Calculated density, maximum zone-centre phonon frequency without LO shift and shear modulus of crystals of four elements

The table below lists the density, maximum zone-centre phonon frequency without LO shift and shear modulus of 7 crystals of four elements, as calculated with MACE-MPA-0 in MACE 0.3.16.

\begin{tabular}{lrrrr}
\hline
crystal & structure & density (g/cm³) & max. phonon at Γ, no LO shift (cm⁻¹) & shear modulus (GPa) \\
\hline
Fe3CoNiPt & P4mm & 10.6 & 231 & 73.19 \\
TiNbVCo9 & P4mm & 8.6 & 280 & 103.90 \\
ZrMoCN & R3m & 7.8 & 459 & 100.70 \\
BaTa2PbO6 & P4/mmm & 9.5 & 497 & 66.74 \\
LuScZr2O7 & Imma & 6.1 & 769 & 80.19 \\
ZrSi2GeO8 & Pm & 5.0 & 856 & 136.34 \\
ZrSi3Ge2N8 & Pm & 4.2 & 896 & 40.21 \\
\hline
\end{tabular}

In general, the density is lower where the maximum zone-centre phonon frequency without LO shift is higher. A counterexample is BaTa2PbO6, whose maximum zone-centre phonon frequency without LO shift (497 cm⁻¹) is higher than that of TiNbVCo9 (280 cm⁻¹) but whose density (9.5 g/cm³) is higher than the value for TiNbVCo9 (8.6 g/cm³). The mean density is 5.8 g/cm³ among the 4 crystals that contain zirconium and 9.6 g/cm³ among those that do not. The densities range from 4.2 g/cm³ for ZrSi3Ge2N8 to 10.6 g/cm³ for Fe3CoNiPt.